Effective hole mass, mean nearest-neighbour distance and minimum direct gap in a set of crystals that contain oxygen

The table below lists effective hole mass, mean nearest-neighbour distance and minimum direct gap for 10 crystals that contain oxygen, all calculated with PBE in VASP 6.6.1.

| crystal | hole mass (mₑ) | mean nearest-neighbour distance (Å) | minimum direct gap (eV) |
|---|---|---|---|
| ZnPdPb2O6 (R3) | 1.46 | 2.093 | 0.404 |
| BaLaScO4 (I4mm) | 1.51 | 2.211 | 3.141 |
| ZrSn2PbO6 (P4/mmm) | 0.48 | 2.265 | 1.340 |
| HfSi2GeO8 (P2/m) | 1.58 | 1.844 | 1.909 |
| YNbO4 (P2_1/c) | 4.83 | 2.020 | 2.168 |
| SrMgTeO (Cmcm) | 0.52 | 2.408 | 1.677 |
| NaLiNb2O6 (R32) | 2.46 | 2.035 | 2.358 |
| ScInBi2O6 (R3) | 4.34 | 2.153 | 3.193 |
| MgZn5O6 (P-3m1) | 1.13 | 2.157 | 1.103 |
| NbBiO4 (P-4m2) | 0.68 | 2.130 | 0.994 |

Crystals with a larger mean nearest-neighbour distance mostly have a smaller effective hole mass, though not in every case. Compare BaLaScO4 with NbBiO4: BaLaScO4 has the larger mean nearest-neighbour distance, 2.211 Å against 2.130 Å, while its effective hole mass of 1.51 mₑ is larger than the 0.68 mₑ of NbBiO4.